**Table of densities of states near the Fermi level for crystals that contain fluorine**

The table lists the densities of states near the Fermi level of 15 crystals that contain fluorine, calculated with LAK in VASP. These calculations start from structures relaxed with another method, r2SCAN. Mean atomic masses are taken from the formulas, while all other values are calculated.

| crystal | structure | DOS within 0.2 eV of the Fermi level (states/eV per atom) | mean atomic mass (u) |
|---|---|---|---|
| LiCu2F6 | P321 | 0.25 | 28 |
| ZrCoF6 | Fm-3m | 0.96 | 33 |
| InH2F | P4/mmm | 0.05 | 34 |
| LiIn2F6 | P321 | 0.13 | 39 |
| PdF3 | R-3c | 0.54 | 41 |
| CuF | zinc blende | 1.33 | 41 |
| CuF | I4/mmm | 0.43 | 41 |
| K2IrF6 | P-3m1 | 0.80 | 43 |
| K2PbClF6 | Fm-3m | 0.88 | 43 |
| K2PbBrF6 | Fm-3m | 0.90 | 48 |
| K2PbIF6 | Fm-3m | 0.90 | 53 |
| Sr2Ti2As2OF2 | I4/mmm | 0.39 | 53 |
| LiAu2F6 | P321 | 0.36 | 57 |
| Sr2Ti2Sb2OF2 | I4/mmm | 0.41 | 63 |
| Ta2F | Fmmm | 0.54 | 127 |

Across the table, knowing the mean atomic mass of a crystal says little about its density of states near the Fermi level. Of all entries, CuF (zinc blende) has the highest density of states near the Fermi level, 1.33 states/eV per atom, and InH2F the lowest, 0.05 states/eV per atom.